Calculated work function, surface energy and density of states near the Fermi level of films that contain antimony

The table below lists the work function, surface energy and density of states near the Fermi level of 10 films that contain antimony, calculated with LDA in Quantum ESPRESSO 7.5.

```
crystal         crystal structure    film  work function (eV)  surface energy (J/m²)  DOS within 0.2 eV of the Fermi level (states/eV per atom)
InNi4Sb(11-20)              P-6m2   4.2 Å               4.790                    1.3                                                       1.07
MnNi2Sb(110)              Heusler   6.2 Å               4.793                    1.4                                                       0.72
CoOsSb4(110)                 P2/m   8.5 Å               4.838                    1.2                                                       0.68
MnSiSb2(11-20)               P3m1   4.0 Å               5.004                    0.6                                                       0.64
CoAgSb2(10-10)              P-3m1  13.9 Å               4.734                    0.9                                                       0.62
PdSb(10-10)             NiAs type  10.6 Å               4.786                    1.0                                                       0.62
SbAs(11-20)                   R3m   4.0 Å               4.626                    0.4                                                       0.29
ScSb(001)               rock salt  11.5 Å               4.506                    0.7                                                       0.20
AlInSbN(11-20)                R3m   5.8 Å               4.856                    0.6                                                       0.16
GaInSb2(11-20)                R3m   6.6 Å               4.815                    0.6                                                       0.09
```

In this set, knowing the density of states near the Fermi level of a crystal says little about its work function. Work function ranges from 4.506 eV for ScSb(001) up to 5.004 eV for MnSiSb2(11-20).